**Table of lattice parameter c and mean nearest-neighbour distance for crystals with the hcp structure**

This entry gives the calculated lattice parameter c and mean nearest-neighbour distance for 7 crystals with the hcp structure, obtained with r2SCAN in VASP 6.6.1.

```
crystal	c (Å)	mean nearest-neighbour distance (Å)
Rb	8.498	5.086
Sr	7.168	4.287
La	6.006	3.727
Y	5.695	3.554
Mg	5.152	3.160
Ce	5.995	3.085
Pd	4.625	2.741
```

As a rule, the mean nearest-neighbour distance is larger where the lattice parameter c is larger, with some exceptions. Ce runs against this trend. Its lattice parameter c is larger than that of Y (5.995 Å against 5.695 Å), yet its mean nearest-neighbour distance is smaller (3.085 Å against 3.554 Å). The mean nearest-neighbour distance ranges from 2.741 Å for Pd to 5.086 Å for Rb.